### Computed lattice parameter a and Debye temperature of selected crystals of space group P-31m that contain oxygen

10 crystals of space group P-31m that contain oxygen are listed below with their lattice parameter a and Debye temperature. All values were calculated with PBEsol in VASP.

| crystal | a (Å) | elastic Debye temperature (K) |
|---|---|---|
| CdBi2O6 | 5.5585 | 290.9 |
| Ta2PbO6 | 5.3224 | 315.5 |
| SrPd2O6 | 5.1607 | 349.7 |
| Nb2PbO6 | 5.3044 | 358.3 |
| BaSb2O6 | 5.3349 | 362.2 |
| NiSb2O6 | 5.1839 | 481.4 |
| SrAs2O6 | 4.9021 | 506.7 |
| CdP2O6 | 4.5434 | 651.2 |
| NiP2O6 | 4.4838 | 844.5 |
| Al2MoO6 | 4.7659 | 917.1 |

In most cases, the Debye temperature is lower where the lattice parameter a is larger. BaSb2O6 runs against this: its lattice parameter a is larger than that of SrPd2O6 (5.3349 Å against 5.1607 Å), yet its Debye temperature is higher (362.2 K against 349.7 K). The largest lattice parameter a belongs to CdBi2O6, at 5.5585 Å. The smallest lattice parameter a belongs to NiP2O6, at 4.4838 Å.